## Calculated mean nearest-neighbour distance and band gap for crystals that contain beryllium

The mean nearest-neighbour distance and band gap given here for 12 crystals that contain beryllium were obtained by calculation, using r2SCAN+rVV10 as implemented in VASP. The mean atomic mass depends only on the formula and is listed for reference, not as a calculated result.

| crystal | mean nearest-neighbour distance (Å) | mean atomic mass (u) | band gap (eV) |
|---|---|---|---|
| BeSe (zinc blende) | 2.23 | 44.0 | 3.1 |
| BeTe (zinc blende) | 2.45 | 68.3 | 2.3 |
| BePbS2 (P3m1) | 2.31 | 70.1 | 0.9 |
| BeBrCl (Ima2) | 2.08 | 41.5 | 6.3 |
| BeAg2SiC2 (P-6m2) | 2.05 | 46.1 | 0.0 |
| BeSe (P-3m1) | 2.23 | 44.0 | 3.4 |
| BeC2 (rutile) | 1.41 | 11.0 | 1.9 |
| BeAu2SiC2 (P-6m2) | 2.07 | 75.8 | 0.0 |
| BeCl2 (Ibam) | 2.03 | 26.6 | 7.0 |
| BeO (wurtzite) | 1.64 | 12.5 | 8.5 |
| BeSnAs2 (I-42d) | 2.36 | 69.4 | 0.9 |
| BeSnSb2 (I-42d) | 2.55 | 92.8 | 0.2 |

In most cases, a crystal whose mean atomic mass is higher has a band gap that is smaller, although there are exceptions. BePbS2 and BeAg2SiC2 go against this tendency. The mean atomic mass of BePbS2 (70.1 u) is higher than that of BeAg2SiC2 (46.1 u), yet its band gap (0.9 eV) is larger than the band gap of BeAg2SiC2 (0.0 eV). A further exception is BeBrCl compared with BeC2: BeBrCl has the higher mean atomic mass (41.5 u against 11.0 u), yet its band gap of 6.3 eV is larger than the 1.9 eV found for BeC2. Averaged over the 3 crystals that contain carbon, the band gap is 0.6 eV. For the remaining crystals the mean is 3.6 eV.